### Computed estimated Vickers hardness, Poisson's ratio, density and transverse speed of sound across crystals that contain gallium

The following table gathers 8 crystals that contain gallium, together with their estimated Vickers hardness, Poisson's ratio, density and transverse speed of sound as calculated at the SevenNet-l3i5+D3(BJ) level in SevenNet.

```
crystal         structure  estimated Vickers hardness (GPa)  Poisson's ratio  density (g/cm³)  transverse speed of sound (km/s)
GaAlAs2              P3m1                               4.2             0.32              4.5                               2.5
Al5Ga2InSb4As4         P1                               2.2             0.38              4.5                               1.8
Al2GaInSbAs3           Cm                               3.7             0.32              4.7                               2.3
AlGa4As4P              Cm                               4.6             0.31              4.7                               2.5
AlGa2InSbAs3           Cm                               3.6             0.32              5.0                               2.2
AlGa2InSb4             Cm                               2.4             0.34              5.3                               1.7
GaIn4Sb5              I-4                               1.9             0.36              5.6                               1.5
GaIn3N4             P-43m                               8.4             0.33              6.7                               2.9
```

There is a general tendency in the table for the estimated Vickers hardness to increase as the transverse speed of sound increases. Not every pair follows the trend. Compare Al5Ga2InSb4As4 and AlGa2InSb4: the transverse speed of sound is 1.8 km/s for Al5Ga2InSb4As4 and 1.7 km/s for AlGa2InSb4, while the estimated Vickers hardness is 2.2 GPa and 2.4 GPa, so here the estimated Vickers hardness is lower for the crystal whose transverse speed of sound is higher. As for the transverse speed of sound, the two ends of the range are marked by GaIn3N4 with 2.9 km/s and by GaIn4Sb5 with 1.5 km/s.